### Point defects in crystals that contain tantalum: distance to the site's neighbours, density of states near the Fermi level and change in volume per atom

Below are distance to the site's neighbours, density of states near the Fermi level and change in volume per atom of 11 point defects in crystals that contain tantalum. All values come from PBE calculations in GPAW 26.7.0.

\begin{tabular}{lrrrrr}
\hline
crystal & crystal structure & defect & mean distance to neighbours (Å) & DOS within 0.4 eV of the Fermi level (states/eV per atom) & change in volume (\%) \\
\hline
TaNbAl6 & C2/m & 8.33\% Ge & 2.835 & 0.27 & 0.18 \\
TaNbRu2 & P4/mmm & 25\% W, −0.8\% biaxial strain in the (001) plane & 2.664 & 0.87 & 0.14 \\
TaNbC2 & P-6m2 & 6.25\% P, +1.5\% biaxial strain in the (0001) plane & 2.439 & 0.71 & 1.22 \\
TaSiC2 & P3m1 & 25\% P & 2.296 & 0.26 & 12.53 \\
ZrTa5C6 & P-3m1 & 6.67\% Sc & 2.276 & 0.29 & 0.30 \\
ZrTa2C3 & P-3m1 & 8.33\% B & 2.271 & 0.29 & 0.68 \\
TiTa2NbC4 & P2/m & 25\% Hf & 2.260 & 0.32 & 1.50 \\
HfTa2C3 & P-3m1 & Ti-doped, cell of 24 atoms & 2.255 & 0.30 & -1.45 \\
HfTaNbC3 & P3m1 & Ti-doped, cell of 24 atoms & 2.234 & 0.28 & -0.65 \\
TaSi3C4 & P3m1 & Sc-doped, cell of 32 atoms & 2.146 & 0.18 & 0.59 \\
TaB2 & P6/mmm & 12.5\% P, +0.75\% biaxial strain in the (0001) plane & 1.907 & 0.39 & 5.02 \\
\hline
\end{tabular}

Across these crystals, the change in volume per atom gives no clear indication of the distance to the site's neighbours.